The following table gives volume per atom and density for 7 crystals of space group Pmm2. The values were obtained with PET-OMat-S, as implemented in UPET 0.3.1. The mean atomic mass is not a calculated result but follows directly from the formula.

```
crystal,volume per atom (Å³),density (g/cm³),mean atomic mass (u)
Zn3CdTeSeS2,24.73,4.861,72.4
In4As3P,28.83,5.148,89.4
ZrTiCr2N4,9.89,6.280,37.4
ZrHfTi2O8,10.79,6.328,41.1
TiVGe2,15.42,6.569,61.0
Ba3HfTi2O9,13.95,6.587,55.3
LiZrNbAg,18.27,6.792,74.7
```

The volume per atom ranges from 9.89 Å³ for ZrTiCr2N4 to 28.83 Å³ for In4As3P. In general, the mean atomic mass is higher where the volume per atom is larger.

Zn3CdTeSeS2 does not follow this tendency: its volume per atom is larger than that of LiZrNbAg (24.73 Å³ compared with 18.27 Å³), yet its mean atomic mass is lower (72.4 u compared with 74.7 u). The mean volume per atom is 12.51 Å³ for the 4 crystals that contain titanium and 23.94 Å³ for all others.